**Comparing density, formation energy and density of states near the Fermi level across crystals of space group I4_1/amd**

Below are 10 crystals of space group I4_1/amd. Their density, formation energy and density of states near the Fermi level come from calculations with PBEsol, run in VASP 6.6.1.

```
crystal   density (g/cm³)  formation energy (eV/atom)  DOS within 0.2 eV of the Fermi level (states/eV per atom)
AgAu2Sn2            11.29                     -0.0295                                                        0.3
ZrHfN2              10.69                     -1.9779                                                        0.3
IrO2                10.22                     -0.5940                                                        0.6
AuO2                 9.29                      0.1896                                                        0.4
Sn2N                 7.72                      0.3456                                                        0.4
TiNbN2               7.06                     -1.5928                                                        0.5
LiFeO2               4.88                     -1.6109                                                        0.6
Al2Co                4.58                     -0.3563                                                        0.6
Al2Ni                4.49                     -0.3944                                                        0.4
Al2Cu                4.40                     -0.1032                                                        0.3
```

For the density, the two ends of the range are AgAu2Sn2 and Al2Cu. AgAu2Sn2 sits at the top with 11.29 g/cm³, and Al2Cu sits at the bottom with 4.40 g/cm³. Put the density column next to the density of states near the Fermi level column and no pattern appears. In this set there is no clear link between them. For the density, a mean of 4.49 g/cm³ holds for the 3 crystals that contain aluminium, and a mean of 8.74 g/cm³ for the others.